The table below lists the volume per atom and lattice parameter b of 7 crystals of space group Ima2 that contain nitrogen, all calculated with MACE-MPA-0 in MACE.

| crystal | volume per atom (Å³) | b (Å) |
|---|---|---|
| Ga4AsP2N | 19.01 | 7.533 |
| MgSnN2 | 17.11 | 8.162 |
| Ga2PN | 16.14 | 7.202 |
| Al2PN | 15.04 | 7.055 |
| GeSnN2 | 14.33 | 7.811 |
| Ta2NbN3 | 11.36 | 8.903 |
| GaAlN2 | 11.16 | 6.320 |

In this table, the volume per atom and the lattice parameter b show no clear relation to each other. Of the crystals in the table, 3 contain phosphorus. Their mean volume per atom is 16.73 Å³, against 13.49 Å³ for the others. Although Ta2NbN3 and GaAlN2 share almost the same volume per atom, 11.36 Å³ and 11.16 Å³, the lattice parameter b of Ta2NbN3 is 8.903 Å and that of GaAlN2 is 6.320 Å.